For 13 crystals of three elements, density and minimum direct gap were computed. The method was rev-vdW-DF2, and the program was VASP 6.6.1. The table shows the results.

```
crystal      structure  density (g/cm³)  minimum direct gap (eV)
W3MoS8           P-6m2             6.99                     1.46
W4SeS7            P3m1             7.86                     1.34
W2Te3Se           Imm2             9.42                     0.91
ScNiSb    half-Heusler             6.66                     1.25
MgPbF4          Pmn2_1             6.50                     4.69
GaInSe2         P6_3mc             5.18                     0.27
W2Se3S          Pmn2_1             8.81                     1.13
CrMo3O12            Pm             4.41                     1.35
CdPb3O4           P4mm             8.61                     1.58
GaB7P8            Pmm2             2.41                     0.59
AlIn7Se8            Cm             5.16                     0.38
Sn7PbO8             Cm             6.69                     1.28
MgGe3O4           P4mm             4.21                     1.54
```

The density varies without clear relation to the minimum direct gap. W2Te3Se has the highest density in the table, 9.42 g/cm³. The lowest density belongs to GaB7P8, with 2.41 g/cm³. Of the crystals in the table, 4 contain tungsten. Mean density of this group: 8.27 g/cm³. Mean density of the others: 5.54 g/cm³. For W4SeS7 and CrMo3O12, the minimum direct gap is close: 1.34 eV and 1.35 eV. The density, however, is 7.86 g/cm³ for W4SeS7 and 4.41 g/cm³ for CrMo3O12.